Listed below are 15 hafnium vacancies in crystals that contain carbon together with their maximum shift of a host atom, defect formation energy and outward shift of the neighbours. Each value comes from a calculation with PET-OMAD-S in UPET 0.3.1.

| crystal | crystal structure | defect | max. shift of a host atom (Å) | defect formation energy (eV) | mean outward shift of neighbours (Å) |
|---|---|---|---|---|---|
| Hf5CN4 | R-3m | Hf vacancy (site 3 of 3), cell of 29 atoms | 0.10 | 5.052 | 0.09 |
| HfTi2CN2 | P3m1 | Hf vacancy, cell of 23 atoms | 0.10 | 5.454 | 0.06 |
| HfTiCN | R3m | Hf vacancy, cell of 63 atoms | 0.09 | 5.621 | 0.06 |
| Hf2Ti2C3N | R-3m | Hf vacancy, cell of 31 atoms | 0.08 | 8.553 | 0.06 |
| Hf2Ta3C5 | R-3m | Hf vacancy, cell of 29 atoms | 0.08 | 7.717 | 0.07 |
| Hf2TiC3 | P-3m1 | Hf vacancy, cell of 23 atoms | 0.08 | 9.386 | 0.07 |
| SrHfB2C2 | P-3m1 | Hf vacancy, cell of 23 atoms | 0.06 | 1.979 | −0.04 |
| HfTa2NbC3 | R3m | Hf vacancy, cell of 27 atoms | 0.06 | 6.254 | 0.04 |
| Hf8C5 | R-3m | Hf vacancy (4-fold site), cell of 25 atoms | 0.13 | 4.321 | 0.10 |
| HfTaC2 | P4/mmm | Hf vacancy, cell of 31 atoms | 0.06 | 6.842 | 0.01 |
| Zr2Hf4C3N3 | Cm | Hf vacancy (next to 3 C and 3 N), cell of 23 atoms | 0.12 | 6.133 | 0.10 |
| Hf4CN3 | R-3m | Hf vacancy (next to 3 C and 3 N), cell of 31 atoms | 0.10 | 5.069 | 0.07 |
| Hf5C3N2 | R-3m | Hf vacancy (next to 6 N), cell of 29 atoms | 0.15 | 3.510 | 0.14 |
| ScHf2C3 | P-3m1 | Hf vacancy, cell of 23 atoms | 0.13 | 9.800 | 0.11 |
| Zr2Hf2MoC5 | R-3m | Hf vacancy, cell of 29 atoms | 0.19 | 7.919 | 0.07 |

The largest outward shift of the neighbours in the table belongs to the Hf vacancy in Hf5C3N2 (0.14 Å), and the smallest belongs to the Hf vacancy in SrHfB2C2 (−0.04 Å). The outward shift of the neighbours and the maximum shift of a host atom mostly move in the same direction. A crystal with a larger outward shift of the neighbours usually also has a larger maximum shift of a host atom. Comparing the Hf vacancy in Zr2Hf4C3N3 with the Hf vacancy in Zr2Hf2MoC5 shows an exception. The outward shift of the neighbours of the Hf vacancy in Zr2Hf4C3N3 is larger (0.10 Å against 0.07 Å), while its maximum shift of a host atom is smaller (0.12 Å against 0.19 Å). Defect energies are for neutral defects, with atoms exchanged with the pure elements.